For 10 lead-doped crystals that contain phosphorus, distance to the site's neighbours, change in volume per atom and substitution energy were calculated with PBEsol in Quantum ESPRESSO, and the table gives the results.

```
crystal     crystal structure                                                                defect  mean distance to neighbours (Å)  change in volume (%)  substitution energy (eV)
In2SbP                    R3m                                            Pb-doped, cell of 28 atoms                           2.8139                  1.40                      1.09
Al2AsP                    R3m  Pb-doped, +0.5% biaxial strain in the (0001) plane, cell of 28 atoms                           2.7103                  1.60                      2.31
Ga2In5P7                 Imm2                                            Pb-doped, cell of 28 atoms                           2.6886                  1.66                      1.48
Al2In3P5                  R3m                                            Pb-doped, cell of 30 atoms                           2.7260                  2.49                      1.83
Hf3Ru3As2P                P-6                                            Pb-doped, cell of 27 atoms                           2.7368                  2.58                      2.72
AlGeP                    P3m1                                            Pb-doped, cell of 24 atoms                           2.6049                  2.60                      1.24
TlPF6                    R-3m    Pb-doped, −1% biaxial strain in the (0001) plane, cell of 32 atoms                           3.1266                  2.96                      2.16
Al3Ga3PN5                P3m1                                            Pb-doped, cell of 36 atoms                           2.4347                  3.76                      4.73
GaB5As3P3                P3m1                                            Pb-doped, cell of 36 atoms                           2.5547                  5.77                      3.22
Sc2PCl3                P4/mmm                                            Pb-doped, cell of 24 atoms                           2.7473                  5.86                      4.35
```

The largest change in volume per atom is that of Pb-doped Sc2PCl3, at 5.86 %, and the smallest is that of Pb-doped In2SbP, at 1.40 %. Crystals with a higher substitution energy mostly have a larger change in volume per atom as well. Pb-doped Al2AsP and Pb-doped AlGeP go against this tendency. The substitution energy of Pb-doped Al2AsP is 2.31 eV and that of Pb-doped AlGeP is 1.24 eV, but the change in volume per atom of Pb-doped Al2AsP, 1.60 %, is smaller than that of Pb-doped AlGeP, 2.60 %. For the 3 crystals that contain indium, the change in volume per atom averages 1.85 %. The remaining crystals average 3.59 %. Neutral defects only. Their energies are for atoms exchanged with the pure elements.